**Lattice parameter a, effective electron mass, density and minimum direct gap of crystals of space group R3 that contain oxygen**

For 8 crystals of space group R3 that contain oxygen, we calculated lattice parameter a, effective electron mass, density and minimum direct gap with r2SCAN+D3(BJ) in the unnamed plane-wave code. The results are in the table.

| crystal | a (Å) | electron mass (mₑ) | density (g/cm³) | minimum direct gap (eV) |
|---|---|---|---|---|
| YAl3O6 | 5.0073 | 0.5 | 4.64 | 5.9 |
| Mg2SiSnO6 | 5.0137 | 0.4 | 4.92 | 4.5 |
| Mg2HfSiO6 | 5.0390 | 0.8 | 5.93 | 5.7 |
| Zn2SiSnO6 | 5.0478 | 0.3 | 6.19 | 3.3 |
| Li4TaNb2BiO12 | 5.1478 | 2.4 | 6.22 | 2.6 |
| Cd2SiSnO6 | 5.1985 | 0.3 | 6.75 | 2.5 |
| Sc2GaInO6 | 5.2748 | 0.4 | 5.43 | 4.1 |
| ScGaIn2O6 | 5.3152 | 0.3 | 6.32 | 3.3 |

In density, YAl3O6 sits at the bottom with 4.64 g/cm³. Cd2SiSnO6 sits at the top with 6.75 g/cm³. In most cases, the crystal with the higher density has the smaller minimum direct gap. Mg2HfSiO6 is an exception. Its density is higher than that of Mg2SiSnO6 (5.93 g/cm³ against 4.92 g/cm³), but its minimum direct gap is larger (5.7 eV against 4.5 eV).